We ran PBEsol calculations in CP2K 2026.2 on 6 crystals of space group Cm that contain carbon, and the table shows the resulting densities of states near the Fermi level. Before these calculations, all structures were relaxed with r2SCAN. The mean atomic mass in the table was not calculated but simply worked out from each formula.

\begin{tabular}{lrr}
\hline
crystal & DOS within 0.2 eV of the Fermi level (states/eV per atom) & mean atomic mass (u) \\
\hline
Si3GeC4 & 0.16 & 25.6 \\
TiSi3C4 & 0.22 & 22.5 \\
Ta2Nb2CN3 & 0.32 & 75.2 \\
TaSi3C4 & 0.29 & 39.2 \\
TiTa3Nb2C3 & 0.44 & 90.3 \\
Si3SnC4 & 0.18 & 31.4 \\
\hline
\end{tabular}

TiTa3Nb2C3 shows the highest density of states near the Fermi level in this set, 0.44 states/eV per atom, and Si3GeC4 the lowest, 0.16 states/eV per atom. Crystals with a higher density of states near the Fermi level mostly have a higher mean atomic mass as well, although the trend is not strict. One exception to this is TiSi3C4, which has a higher density of states near the Fermi level than Si3GeC4 (0.22 states/eV per atom against 0.16 states/eV per atom), yet its mean atomic mass of 22.5 u is lower than the 25.6 u of Si3GeC4.